Point defects in crystals that contain indium: outward shift of the neighbours, maximum shift of a host atom and defect formation energy

In this section I turn to 7 point defects in crystals that contain indium. Their outward shift of the neighbours, maximum shift of a host atom and defect formation energy, as listed below, come from calculations with LDA that I carried out in Quantum ESPRESSO 7.5.

```
crystal    crystal structure                                              defect  mean outward shift of neighbours (Å)  max. shift of a host atom (Å)  defect formation energy (eV)
AlIn2Sb3                P3m1         Sb vacancy (next to 4 In), cell of 23 atoms                                 −0.45                           1.15                          2.15
AlGaIn2O6              P-6m2                 Ga-on-In antisite, cell of 30 atoms                                 −0.13                           0.13                         −0.51
InSb             zinc blende                        Sb vacancy, cell of 31 atoms                                 −0.55                           0.55                          2.43
InAs             zinc blende                 As-on-In antisite, cell of 32 atoms                                 −0.02                           0.02                          1.30
Ti4AlInC2              P-6m2                         C vacancy, cell of 31 atoms                                  0.06                           0.07                          3.35
In2Bi               P6_3/mmc  Bi-on-In antisite (14-fold site), cell of 36 atoms                                  0.02                           0.21                          0.06
GaIn2N3                 P3m1           N vacancy (site 2 of 6), cell of 35 atoms                                 −0.11                           0.13                          1.94
```

There is a tendency, though not a strict one, for the outward shift of the neighbours to decrease as the maximum shift of a host atom increases. I note an exception in the Bi-on-In antisite in In2Bi and the Ga-on-In antisite in AlGaIn2O6. Although the Bi-on-In antisite in In2Bi has a larger maximum shift of a host atom (0.21 Å) than the Ga-on-In antisite in AlGaIn2O6 (0.13 Å), its outward shift of the neighbours of 0.02 Å is larger than the −0.13 Å found for the Ga-on-In antisite in AlGaIn2O6. The largest maximum shift of a host atom in the table belongs to the Sb vacancy in AlIn2Sb3 and the smallest to the As-on-In antisite in InAs.

Each defect is taken as neutral, and atoms are exchanged with the pure elements when computing its energy.